Each row is one of 17 crystals of space group P-4m2. The columns give the formation energy and mean nearest-neighbour distance. These are calculated values, obtained with optB88-vdW in VASP 6.6.1.

| crystal | formation energy (eV/atom) | mean nearest-neighbour distance (Å) |
|---|---|---|
| TiAl2W5 | −0.13 | 2.5647 |
| Zr2GaSb3 | −0.57 | 2.9327 |
| Zr2PdSb3 | −0.60 | 2.9306 |
| SiGe3 | 0.02 | 2.4594 |
| Zr2CuSb3 | −0.47 | 2.9050 |
| ScZnInC2 | 0.44 | 2.2713 |
| ScInSnC2 | 0.71 | 2.4297 |
| Al2W5Mo | −0.09 | 2.5676 |
| TaAl2W5 | −0.10 | 2.5856 |
| ScInHgC2 | 0.87 | 2.4057 |
| NbAl2W5 | −0.11 | 2.5823 |
| SiPbC2 | 0.72 | 2.0248 |
| Ge3C | 0.54 | 2.2068 |
| Ge3Sn | 0.03 | 2.5789 |
| GePbC2 | 0.99 | 2.0979 |
| InBN2 | −0.09 | 1.7906 |
| SnPbC2 | 1.07 | 2.2362 |

Among these crystals, the formation energy of SnPbC2 is highest, at 1.07 eV/atom. The formation energy of Zr2PdSb3 is lowest, at −0.60 eV/atom. Crystals with a larger mean nearest-neighbour distance mostly have a lower formation energy. There are exceptions.

Compare ScInHgC2 and InBN2. ScInHgC2 has the larger mean nearest-neighbour distance, 2.4057 Å against 1.7906 Å. But its formation energy is higher, 0.87 eV/atom against −0.09 eV/atom. Of the crystals listed, 7 contain carbon. On average their formation energy is 0.76 eV/atom. The other crystals average −0.21 eV/atom. Some of these crystals exist only on paper. The calculations do not show which ones can be made.